Using PBE+D3 in CP2K, we calculated the density and lattice parameter a of 14 crystals of space group Imm2 that contain arsenic, and the results are listed below. The column for mean atomic mass is taken from the formula of each crystal, not from the calculations.

```
crystal,density (g/cm³),a (Å),mean atomic mass (u)
In2B3As5,5.59,3.686,63.7
In3AsP2,4.93,4.246,80.2
Ga3Sb2As,5.31,4.276,87.9
Al3B2Sb4As,4.63,4.023,66.5
Ga3As2N,5.47,3.770,62.2
GaIn2As3,5.34,4.245,87.4
Al3As2N,3.77,3.706,40.8
GaIn2AsP2,4.80,4.130,72.7
AlGa2As3,4.65,4.043,65.2
Al3Ga2Sb4As,4.57,4.316,78.2
In3As2P,5.16,4.302,87.5
In3Sb2As,5.47,4.576,110.5
GaIn2Sb2As,5.44,4.459,103.0
Al2Ga3Sb3As2,4.77,4.256,77.8
```

For lattice parameter a, the extremes are In3Sb2As (4.576 Å), with the largest value, and In2B3As5 (3.686 Å), with the smallest value. On the whole, mean atomic mass and lattice parameter a go together here: where the mean atomic mass is higher, the lattice parameter a is usually larger too. Exceptions exist. Take Ga3Sb2As: its mean atomic mass, 87.9 u, is higher than that of Al3Ga2Sb4As, 78.2 u. Yet its lattice parameter a, 4.276 Å, is smaller than that of Al3Ga2Sb4As, 4.316 Å. On average, the lattice parameter a is 4.318 Å for the 6 crystals that contain antimony, and 4.016 Å for the others.